For 11 crystals of space group Imm2 that contain sulfur, the mean nearest-neighbour distance and formation energy were calculated with r2SCAN using VASP, and the results are collected in the following table. These calculations leave open whether each crystal can be made. Several may exist only on paper.

```
crystal       mean nearest-neighbour distance (Å)  formation energy (eV/atom)
MgAl2In2CdS8                               2.4691                     -1.0787
Na2Bi2S3O                                  2.6047                     -0.9111
Mn2CdSe2S                                  2.4905                     -0.8902
Cd5SeS4                                    2.5561                     -0.7843
Cu2SiSeS2                                  2.2050                     -0.5027
Zn2Hg2SnS5                                 2.4344                     -0.4818
GaBiTeS2                                   2.4678                     -0.3564
GaSbTeS2                                   2.4413                     -0.2314
Hg5TeSe3S                                  2.6738                     -0.2097
GaAsTeS2                                   2.3573                     -0.1807
GeSb2Te2S2                                 2.5833                     -0.0656
```

Here, mean nearest-neighbour distance and formation energy vary without any clear connection between them. Replacing one element by the next one down its group, as in GaAsTeS2 2.3573 Å, GaSbTeS2 2.4413 Å, GaBiTeS2 2.4678 Å, raises the mean nearest-neighbour distance at each step.